In this example we computed the Poisson's ratio, elastic constant C33 and bulk modulus of 14 crystals of three elements. Every calculation used PBEsol and was run in VASP 6.6.1.

\begin{tabular}{lrrr}
\hline
crystal & Poisson's ratio & C33 (GPa) & bulk modulus (GPa) \\
\hline
Ni3Pb2S2 (R-3m) & 0.321 & 123.7 & 73.48 \\
BaSnO3 (R-3) & 0.335 & 123.1 & 100.81 \\
TiSnC2 (P-4m2) & 0.341 & 199.4 & 149.04 \\
Ge2SnPb (P-4m2) & 0.285 & 68.4 & 46.63 \\
Be2CdN2 (P-3m1) & 0.325 & 334.0 & 186.81 \\
CdCN2 (R-3m) & 0.386 & 265.4 & 98.18 \\
LiAlO2 (R-3m) & 0.205 & 258.7 & 149.22 \\
ZnGeO3 (R-3) & 0.363 & 264.5 & 185.64 \\
Cu3AuO2 (R-3m) & 0.480 & 136.1 & 126.44 \\
SnPb2Se3 (I4/mmm) & 0.263 & 140.8 & 54.33 \\
LaFe2P2 (I4/mmm) & 0.240 & 132.0 & 134.89 \\
ZrHfO4 (P-4m2) & 0.333 & 325.1 & 198.76 \\
InAuTe2 (I-42d) & 0.356 & 62.9 & 50.39 \\
Ga5InAs6 (P31m) & 0.257 & 145.8 & 67.04 \\
\hline
\end{tabular}

In this set of crystals, the Poisson's ratio told us little about the bulk modulus. We saw no clear pattern between them. Looking down the Poisson's ratio column, we found the largest value for Cu3AuO2 (0.480) and the smallest for LiAlO2 (0.205).